Using r2SCAN+D3(BJ) in VASP, we calculated the lattice parameter a and density of states near the Fermi level of 7 crystals of space group P2/m that contain sulfur, and the results are listed below.

```json
[
  {"crystal": "VSbS4", "a (Å)": 6.1524, "DOS within 0.2 eV of the Fermi level (states/eV per atom)": 0.380},
  {"crystal": "HfSnTe2S2", "a (Å)": 6.5847, "DOS within 0.2 eV of the Fermi level (states/eV per atom)": 0.152},
  {"crystal": "VPtTe2S2", "a (Å)": 6.0455, "DOS within 0.2 eV of the Fermi level (states/eV per atom)": 0.388},
  {"crystal": "TiPtTe2S2", "a (Å)": 6.1769, "DOS within 0.2 eV of the Fermi level (states/eV per atom)": 0.246},
  {"crystal": "HfSnSe2S2", "a (Å)": 6.0992, "DOS within 0.2 eV of the Fermi level (states/eV per atom)": 0.088},
  {"crystal": "HfTaSe2S2", "a (Å)": 6.0976, "DOS within 0.2 eV of the Fermi level (states/eV per atom)": 0.332},
  {"crystal": "NbPtS4", "a (Å)": 5.6140, "DOS within 0.2 eV of the Fermi level (states/eV per atom)": 0.571}
]
```

On the whole, density of states near the Fermi level and lattice parameter a pull in opposite directions here: where the density of states near the Fermi level is higher, the lattice parameter a is usually smaller. Exceptions exist. For TiPtTe2S2, the density of states near the Fermi level is 0.246 states/eV per atom and the lattice parameter a 6.1769 Å, for HfSnSe2S2 they are 0.088 states/eV per atom and 6.0992 Å, so the density of states near the Fermi level of TiPtTe2S2 is higher while its lattice parameter a is larger. The 3 crystals that contain platinum have a mean lattice parameter a of 5.9455 Å. The rest average 6.2335 Å. At the top end of the lattice parameter a range sits HfSnTe2S2 with 6.5847 Å, and at the bottom end sits NbPtS4 with 5.6140 Å. Whether every one of these crystals can be synthesised is not something these calculations answer, and a few are purely hypothetical.